### Calculated change in volume per atom and distance to the site's neighbours of point defects in crystals that contain tin

Calculations with MACE-MPA-0 in MACE give the change in volume per atom and distance to the site's neighbours of the 13 point defects in crystals that contain tin listed in the table below.

```
crystal     crystal structure                      defect  change in volume (%)  mean distance to neighbours (Å)
Sn4As3P                 Pm-3m  Te-doped, cell of 32 atoms                 2.668                             3.05
Sn3N4                  P6_3/m                     6.25% C                 0.802                             2.09
Si7Sn                   P-4m2                    3.57% Ga                 0.744                             2.41
SiGeSn                  P-3m1                     12.5% P                -0.244                             2.46
HfSnPb2O6                Amm2                     16.7% N                 1.444                             2.07
Si5Sn                   I-4m2  Sb-doped, cell of 30 atoms                -0.204                             2.62
Sr2HfSnO6                C2/m                     16.7% F                10.516                             2.32
Si5SnC6                    Cm   B-doped, cell of 36 atoms                -1.566                             1.81
Ga4SiSnO10               Amm2                     3.33% N                 0.563                             1.90
Si4Ge7Sn3                  Cm                    14.3% As                 0.633                             2.58
In2AuSn2                 C222  Li-doped, cell of 30 atoms                -0.316                             2.88
Si5Ge3SnC3               P3m1  Bi-doped, cell of 36 atoms                 1.925                             2.67
Ba2TiSnO6                Pmm2  Fe-doped, cell of 40 atoms                 0.106                             2.05
```

One looks in vain here for a clear link between the distance to the site's neighbours and the change in volume per atom. The distance to the site's neighbours spans a range from 1.81 Å for B-doped Si5SnC6 up to 3.05 Å for Te-doped Sn4As3P. Taking the 4 crystals that contain oxygen on their own, we find a mean distance to the site's neighbours of 2.08 Å. For the remaining crystals the mean is 2.51 Å.